Computed volume per atom and formation energy across crystals of space group Pmn2_1 that contain sulfur

We ran MACE-MPA-0 calculations in MACE for 10 crystals of space group Pmn2_1 that contain sulfur, and the table shows the resulting volume per atom and formation energy. The mean atomic mass column needs no calculation of its own, since the formula fixes it.

| crystal | volume per atom (Å³) | formation energy (eV/atom) | mean atomic mass (u) |
|---|---|---|---|
| Ca2SeSO6 | 14.6 | -2.15 | 28.7 |
| CdSO4 | 12.8 | -1.54 | 34.7 |
| MnCu2SiS4 | 18.8 | -0.53 | 42.3 |
| TiZnCu2S4 | 19.6 | -0.75 | 46.1 |
| FeSeS | 14.8 | -0.40 | 55.6 |
| CuAgSb2S4 | 23.1 | -0.21 | 67.9 |
| CoSbS | 17.1 | -0.35 | 70.9 |
| Cd2SeS | 28.2 | -0.64 | 84.0 |
| In2SeS | 27.0 | -0.49 | 85.2 |
| Pb2SeS | 28.9 | -0.56 | 131.4 |

The largest volume per atom in this set belongs to Pb2SeS (28.9 Å³). The smallest belongs to CdSO4 (12.8 Å³). As a rule of thumb for this set, the larger the volume per atom, the higher the mean atomic mass, with some exceptions. The trend does not hold for MnCu2SiS4 and FeSeS. MnCu2SiS4 has a larger volume per atom than FeSeS (18.8 Å³ and 14.8 Å³). Its mean atomic mass of 42.3 u is still lower than the 55.6 u of FeSeS.